## Listing of formation energy and density for crystals that contain gallium

The formation energy and density of 10 crystals that contain gallium follow, all computed in the unnamed plane-wave code with r2SCAN+SOC.

\begin{tabular}{lrrr}
\hline
crystal & structure & formation energy (eV/atom) & density (g/cm³) \\
\hline
AlGaBi2 & P3m1 & 0.04 & 6.6 \\
Ga2Ru & P4/mmm & -0.35 & 8.0 \\
ThGa12 & Fm-3m & 0.03 & 6.2 \\
AlGa3As3P & Pmm2 & -0.52 & 4.6 \\
AlGaC & half-Heusler & 1.03 & 4.4 \\
ThGa2C & R-3m & 0.03 & 8.3 \\
ScGa2Ru & Heusler & -0.57 & 7.8 \\
Ga5In3N8 & P3m1 & -0.37 & 6.5 \\
Nb3Ga & Pm-3n & -0.24 & 8.4 \\
YGa2N3 & P2\_1/m & -0.74 & 5.8 \\
\hline
\end{tabular}

Of all entries, AlGaC shows the lowest density, 4.4 g/cm³, and Nb3Ga the highest density, 8.4 g/cm³. The table shows no consistent connection between formation energy and density. The 3 crystals that contain aluminium have a mean density of 5.2 g/cm³, the rest 7.3 g/cm³.